### Films with (11-20) faces: ionisation energy and electron affinity

Here you find 12 films with (11-20) faces with their ionisation energy and electron affinity, all calculated with LDA using SIESTA. All calculations start from structures relaxed with another method, PBE.

```
crystal            crystal structure    film  ionisation energy (eV)  electron affinity (eV)
Li2NbBiO6(11-20)                 R-3   5.3 Å                    6.91                    5.98
Zn3Cd2SeS4(11-20)                R3m   6.0 Å                    6.29                    4.11
GaAlN2(11-20)                    R3m   7.9 Å                    5.84                    4.02
AlInCu2Se4(11-20)              P-3m1   5.9 Å                    5.67                    4.65
InAs(11-20)                 wurtzite   4.4 Å                    5.49                    3.68
InAuTe2(11-20)                  P3m1   6.9 Å                    5.15                    4.35
SnPbSeS(11-20)                   R3m  12.8 Å                    4.69                    3.81
GePb3C2(11-20)                  P3m1   8.0 Å                    4.35                    4.32
NaS(11-20)                  P6_3/mmc   9.0 Å                    3.97                    2.70
Sr2H3I(11-20)                  P-3m1   8.5 Å                    3.74                    1.23
SrTiNi2Sb2(11-20)                R3m   6.5 Å                    3.69                    3.57
Sc3AlN4(11-20)                  R-3m   7.8 Å                    3.37                    3.22
```

On the whole, electron affinity rises with ionisation energy in this table, though not in every case. Among the exceptions I count GaAlN2(11-20) and InAuTe2(11-20). Here the crystal with the higher ionisation energy, GaAlN2(11-20) (5.84 eV against 5.15 eV), has the smaller electron affinity (4.02 eV against 4.35 eV). InAs(11-20) and GePb3C2(11-20) do not follow the tendency either: InAs(11-20) has the higher ionisation energy (5.49 eV against 4.35 eV), yet its electron affinity is smaller (3.68 eV against 4.32 eV). The largest electron affinity in the table belongs to Li2NbBiO6(11-20) (5.98 eV), the smallest to Sr2H3I(11-20) (1.23 eV). The ionisation energy of Sr2H3I(11-20) (3.74 eV) is close to that of SrTiNi2Sb2(11-20) (3.69 eV). Their electron affinities, 1.23 eV and 3.57 eV, differ clearly.